Below are 14 point defects in crystals that contain nitrogen. Their substitution energy and distance to the site's neighbours come from r2SCAN+SOC calculations run in the unnamed plane-wave code.

```
crystal,crystal structure,defect,substitution energy (eV),mean distance to neighbours (Å)
BN,wurtzite,"As-doped, cell of 72 atoms",12.610,1.910
HfN,rock salt,"Sb-doped, cell of 54 atoms",7.707,2.320
ScN,rock salt,"Cd-doped, cell of 54 atoms",6.613,2.372
TiN,rock salt,"La-doped, cell of 54 atoms",4.590,2.340
NbN,NiAs type,"Re-doped, cell of 36 atoms",3.861,2.153
Zn2GeSnN4,Pc,"Sb-doped, cell of 32 atoms",2.835,2.013
Sc3InN2,P6_3/mmc,"C-doped, cell of 36 atoms",2.525,2.258
MoN,P6_3mc,"La-doped, cell of 32 atoms",2.002,2.403
Ta4NbN5,P-6m2,"Mo-doped, cell of 40 atoms",1.720,2.218
WN,WC type,"Cd-doped, cell of 36 atoms",0.371,2.343
Ti2InN,P6_3/mmc,"Sn-doped, cell of 32 atoms",0.128,3.013
Zr2NbC2N,P-3m1,"Ta-doped, cell of 24 atoms",-0.116,2.260
Al4PN3,P3m1,"S-doped, cell of 32 atoms",-0.507,2.294
InN,wurtzite,"Hf-doped, cell of 36 atoms",-3.561,2.066
```

Knowing the distance to the site's neighbours of a crystal in this set says little about its substitution energy.